Using VASP with r2SCAN, electron affinity and ionisation energy were computed for 6 single layers that contain oxygen, and these values make up the table below. These values were computed on structures relaxed beforehand with r2SCAN+rVV10.

| crystal | electron affinity (eV) | ionisation energy (eV) |
|---|---|---|
| Hg2MoO4 | 4.60 | 7.30 |
| NiH2O2 | 0.96 | 2.81 |
| CdH2O2 | 1.75 | 4.64 |
| CrClO | 4.92 | 6.47 |
| Tl2O | 3.83 | 5.02 |
| TiGeO3 | 4.09 | 6.06 |

Of all entries, CrClO shows the largest electron affinity (4.92 eV), while NiH2O2 shows the smallest (0.96 eV). Electron affinity and ionisation energy tend to move together here, a larger electron affinity mostly coming with a higher ionisation energy. Compare CrClO with Hg2MoO4. With 4.92 eV against 4.60 eV, CrClO has the larger electron affinity, and still its ionisation energy is lower: 6.47 eV against 7.30 eV.